Calculated density, maximum zone-centre phonon frequency without LO shift and mean nearest-neighbour distance of crystals of space group P3m1 that contain arsenic

The calculations cover 20 crystals of space group P3m1 that contain arsenic. They were run with MACE-MPA-0 in MACE. The table collects the resulting density, maximum zone-centre phonon frequency without LO shift and mean nearest-neighbour distance.

```
crystal      density (g/cm³)  max. phonon at Γ, no LO shift (cm⁻¹)  mean nearest-neighbour distance (Å)
In2SbAs                5.385                                   196                                2.726
Li3Ag3AsN              5.803                                   470                                2.416
Ga2AsN                 5.476                                   391                                2.118
In8Sb3As3P2            5.224                                   315                                2.687
HfTa3As2C2            12.734                                   419                                2.383
Cd2AsCl                4.362                                   206                                2.651
Ga2BAs3                5.057                                   420                                2.297
Sc4AlGaAs6             3.678                                   316                                2.583
Al8Sb3As3P2            3.624                                   419                                2.490
Ga8Sb3As3P2            4.971                                   351                                2.496
AlGa2AsP2              3.869                                   418                                2.393
Al2GaAs3               4.108                                   337                                2.478
MnCd3As2I2             4.883                                   253                                2.646
GaCuPtAs               9.869                                   210                                2.562
GaIn5As5N              5.357                                   515                                2.530
Mn2AsCl                3.716                                   241                                2.473
MgCd2AsP               5.319                                   202                                2.726
Cu2AsCl                5.046                                   240                                2.317
GaBSbAs                5.706                                   486                                2.336
Ga6AsN5                5.928                                   656                                2.005
```

Ga6AsN5 has the highest maximum zone-centre phonon frequency without LO shift here, 656 cm⁻¹. In2SbAs has the lowest, 196 cm⁻¹. The mean nearest-neighbour distance and the maximum zone-centre phonon frequency without LO shift tend to move in opposite directions. A larger mean nearest-neighbour distance mostly comes with a lower maximum zone-centre phonon frequency without LO shift. One exception is GaIn5As5N against Cu2AsCl. GaIn5As5N has the larger mean nearest-neighbour distance (2.530 Å against 2.317 Å). Yet its maximum zone-centre phonon frequency without LO shift is higher: 515 cm⁻¹ against 240 cm⁻¹. The mean nearest-neighbour distance of Cu2AsCl is 2.317 Å, and that of GaBSbAs is 2.336 Å. These are close. The maximum zone-centre phonon frequency without LO shift is not: 240 cm⁻¹ for Cu2AsCl, 486 cm⁻¹ for GaBSbAs. Down one group, in the series Al8Sb3As3P2 419 cm⁻¹, Ga8Sb3As3P2 351 cm⁻¹, In8Sb3As3P2 315 cm⁻¹, the maximum zone-centre phonon frequency without LO shift decreases steadily.